Results for crystals that contain silicon: mean nearest-neighbour distance, effective hole mass, band gap and density

This report covers 7 crystals that contain silicon. For each of them I calculated the mean nearest-neighbour distance, effective hole mass, band gap and density with r2SCAN in VASP, and the table gives the values.

```
crystal,structure,mean nearest-neighbour distance (Å),hole mass (mₑ),band gap (eV),density (g/cm³)
SiGe8Sn,Cm,2.459,0.05,0.3,5.12
V2Si2O7,Fd-3m,1.819,2.87,1.5,4.72
MgCuAgSiS4,I-4,2.251,0.74,1.9,3.66
ZrSiO4,Pmmm,1.895,2.42,2.0,4.80
Si3SnC4,P-43m,1.940,0.60,2.0,4.50
SiGeO4,Pmn2_1,1.812,1.29,3.7,5.30
TiSi3O8,P3m1,1.623,1.48,4.7,1.94
```

I see a general tendency for a larger mean nearest-neighbour distance to go with a smaller effective hole mass. I note an exception in V2Si2O7 compared with TiSi3O8: its mean nearest-neighbour distance is larger (1.819 Å versus 1.623 Å), while its effective hole mass is larger (2.87 mₑ versus 1.48 mₑ).